Ionisation energy and band gap for films that contain indium

The table below lists the ionisation energy and band gap of 10 films that contain indium, all calculated with r2SCAN in the unnamed code.

| crystal | crystal structure | film | ionisation energy (eV) | band gap (eV) |
|---|---|---|---|---|
| ScInO3(11-20) | R-3 | 10.7 Å | 6.80 | 2.810 |
| ZnAlInO4(11-20) | R3m | 8.2 Å | 6.23 | 2.261 |
| ScAlIn2N4(010) | Cm | 3.4 Å | 4.87 | 2.050 |
| AlInO3(10-10) | P6_3/mmc | 11.3 Å | 5.74 | 1.901 |
| GaInSbAs(11-20) | R3m | 4.4 Å | 5.27 | 1.632 |
| ScInN2(11-20) | P3m1 | 8.9 Å | 4.71 | 1.548 |
| AlGaIn2Sb4(010) | Cm | 4.5 Å | 5.10 | 1.383 |
| TaInSe2S2(001) | P2_1/c | 6.3 Å | 5.96 | 0.974 |
| ScInCu2O4(11-20) | P-3m1 | 8.1 Å | 4.33 | 0.744 |
| In3Sb2As(010) | Imm2 | 20.7 Å | 4.78 | 0.409 |

- On the whole, a higher ionisation energy goes with a larger band gap in this table.
- Not every pair follows this. Although TaInSe2S2(001) has a higher ionisation energy than ScAlIn2N4(010) (5.96 eV against 4.87 eV), its band gap is smaller (0.974 eV against 2.050 eV).
- The band gap ranges from 0.409 eV for In3Sb2As(010) up to 2.810 eV for ScInO3(11-20).